The following table collects calculated values of the volume per atom and maximum zone-centre phonon frequency without LO shift for 9 crystals of four elements. Each value was obtained with LDA, as implemented in CP2K 2026.2.

| crystal | structure | volume per atom (Å³) | max. phonon at Γ, no LO shift (cm⁻¹) |
|---|---|---|---|
| AlGa2AsN4 | P-4m2 | 11.9 | 688 |
| GaInSbN | P3m1 | 21.0 | 548 |
| K4CrCuS4 | I222 | 23.7 | 358 |
| CuBiAsCl | P3m1 | 25.9 | 271 |
| ScSbTe2Se | P2_1/m | 28.4 | 254 |
| Ga3InSb3As | Cm | 27.7 | 248 |
| ZnCdTeSe | R3m | 27.4 | 218 |
| Hg2PbTe2S | P3m1 | 33.1 | 169 |
| SnPb3Te3Se | P4/mmm | 30.4 | 120 |

The maximum zone-centre phonon frequency without LO shift and the volume per atom tend to move in opposite directions. ScSbTe2Se and ZnCdTeSe run against this tendency. ScSbTe2Se has the higher maximum zone-centre phonon frequency without LO shift (254 cm⁻¹ against 218 cm⁻¹), yet its volume per atom is larger (28.4 Å³ against 27.4 Å³). The volume per atom ranges from 11.9 Å³ for AlGa2AsN4 to 33.1 Å³ for Hg2PbTe2S. The mean volume per atom is 20.2 Å³ for the 3 crystals that contain gallium. It is 28.1 Å³ for all other crystals in the table.